## Comparison of energy above the bulk and band gap across sheets that contain selenium

Calculations with r2SCAN+D3(BJ) in GPAW gave the energy above the bulk and band gap of the 19 sheets that contain selenium shown below.

| crystal | form | energy above the bulk (J/m²) | band gap (eV) |
|---|---|---|---|
| ScInSe3 | 3 layers | 0.52 | 0.00 |
| TiSe2 | single layer | 0.42 | 0.00 |
| NbSe2 | 2 layers | 0.48 | 0.00 |
| ReMoSe4 | 2 layers | 0.48 | 0.00 |
| InSbTe2Se | 3 layers | 0.38 | 0.00 |
| TaMoSe2S2 | 2 layers | 0.46 | 0.00 |
| HfSnSe2S2 | 2 layers | 0.31 | 0.17 |
| ZrSe3 | 2 layers | 0.37 | 0.68 |
| TiPt2Se4S2 | single layer | 0.41 | 0.81 |
| HfSe2 | 4 layers | 0.35 | 0.84 |
| Sn2SeS3 | 3 layers | 0.30 | 1.22 |
| Mo2TeSe2S | 2 layers | 0.42 | 1.33 |
| GaIn5Se4S2 | 2 layers | 0.27 | 1.53 |
| WMo3Se7S | single layer | 0.44 | 1.58 |
| AlSe | 4 layers | 0.24 | 1.64 |
| Ga4Se3S | 4 layers | 0.25 | 1.75 |
| In4TeSe2S | single layer | 0.24 | 1.75 |
| Ga5InSe6 | 2 layers | 0.26 | 1.90 |
| GaIn3Se3S | single layer | 0.25 | 1.91 |

Dividing the table by whether the crystals contain gallium gives 4 crystals with a mean band gap of 1.77 eV and a remainder with a mean of 0.67 eV. Where the energy above the bulk is higher, the band gap is mostly smaller. Compare WMo3Se7S and HfSnSe2S2. The energy above the bulk is higher for WMo3Se7S (0.44 J/m²) than for HfSnSe2S2 (0.31 J/m²), while the band gap is larger for WMo3Se7S (1.58 eV) than for HfSnSe2S2 (0.17 eV).